Crystals of two elements, calculated minimum optical phonon frequency and maximum zone-centre phonon frequency without LO shift

Calculated minimum optical phonon frequency and maximum zone-centre phonon frequency without LO shift of 8 crystals of two elements (PBEsol, the unnamed code).

```
crystal     structure  min. optical phonon at Γ (cm⁻¹)  max. phonon at Γ, no LO shift (cm⁻¹)
InBi         wurtzite                            17.25                                146.25
Si3Ge             R3m                            89.81                                490.84
SiGe           P6_3mc                            61.18                                405.93
Cu2O     antifluorite                          −324.35                                100.61
GaN          wurtzite                           136.43                                678.10
GeO2         P4_12_12                            69.49                                909.26
SiGe            P-6m2                            51.35                                476.56
BaSn5          P6/mmm                            34.92                                130.60
```

On the whole, the minimum optical phonon frequency is higher where the maximum zone-centre phonon frequency without LO shift is higher. Compared with BaSn5, InBi has the higher maximum zone-centre phonon frequency without LO shift (146.25 cm⁻¹ against 130.60 cm⁻¹), yet its minimum optical phonon frequency of 17.25 cm⁻¹ is lower than the 34.92 cm⁻¹ of BaSn5. Imaginary frequencies are listed as negative numbers. Where one appears, the structure is not stable in this form.